Formation energy, volume per atom and density of states near the Fermi level of crystals that contain tantalum

Listed here are 13 crystals that contain tantalum with their formation energy, volume per atom and density of states near the Fermi level, as calculated with rVV10 in VASP.

```
crystal	structure	formation energy (eV/atom)	volume per atom (Å³)	DOS within 0.2 eV of the Fermi level (states/eV per atom)
TaNb	CsCl type	0.002	18.6	1.5
TaWMoP3	Amm2	-0.550	15.4	0.5
TaFeTe2Se2	P-6m2	-0.353	23.9	0.6
ZrTaNb2N4	P3m1	-1.242	11.4	0.2
TaMoTe2S2	P3m1	-0.577	23.1	0.6
Ta2Al3Pt	R-3m	-0.578	15.9	0.4
Ti2TaSi4Ge2	C222	-0.314	15.3	0.3
TaWSe3S	P3m1	-0.663	21.4	0.4
TaGeSnC	R3m	0.328	20.7	0.4
TaNbC	P3m1	-0.519	14.4	0.3
TaMnTe2Se2	P-6m2	-0.387	24.6	0.7
Ti2TaNbN4	Pmm2	-1.415	10.4	0.4
HfTa2NbN4	Pmm2	-1.237	11.5	0.4
```

The volume per atom ranges from 10.4 Å³ for Ti2TaNbN4 to 24.6 Å³ for TaMnTe2Se2. Where one crystal has a larger volume per atom than another, its density of states near the Fermi level is usually higher too. Ti2TaSi4Ge2 has a larger volume per atom than Ti2TaNbN4 (15.3 Å³ against 10.4 Å³), yet its density of states near the Fermi level is lower: 0.3 states/eV per atom against 0.4 states/eV per atom.